**Films that contain palladium: density of states near the Fermi level, surface energy and work function**

The table lists density of states near the Fermi level, surface energy and work function for 8 films that contain palladium. All values were calculated with r2SCAN in VASP.

```
crystal           crystal structure    film  DOS within 0.2 eV of the Fermi level (states/eV per atom)  surface energy (J/m²)  work function (eV)
PdPtSi2(010)                 Pmn2_1  16.6 Å                                                       0.35                   1.67                 5.0
SrPdP(11-20)               P6_3/mmc   6.1 Å                                                       0.88                   1.13                 3.2
MgPd2Pt5(100)                I4/mmm   5.8 Å                                                       1.32                   2.03                 5.1
GaNiPdAs(100)                Pmn2_1   5.2 Å                                                       0.58                   1.24                 4.6
Pd2Te3(10-10)                   R-3   8.1 Å                                                       0.52                   0.48                 4.8
CuAuPdSn2(11-20)               P3m1   8.9 Å                                                       0.44                   0.73                 4.6
TaPd8(100)                   I4/mmm  16.5 Å                                                       0.82                   1.93                 4.7
PdSe2(001)                     Pa-3  12.5 Å                                                       0.39                   0.27                 5.0
```

Of all entries, MgPd2Pt5(100) has the largest work function (5.1 eV) and SrPdP(11-20) the smallest (3.2 eV). The surface energy and the work function vary independently of each other in this set, as far as can be seen.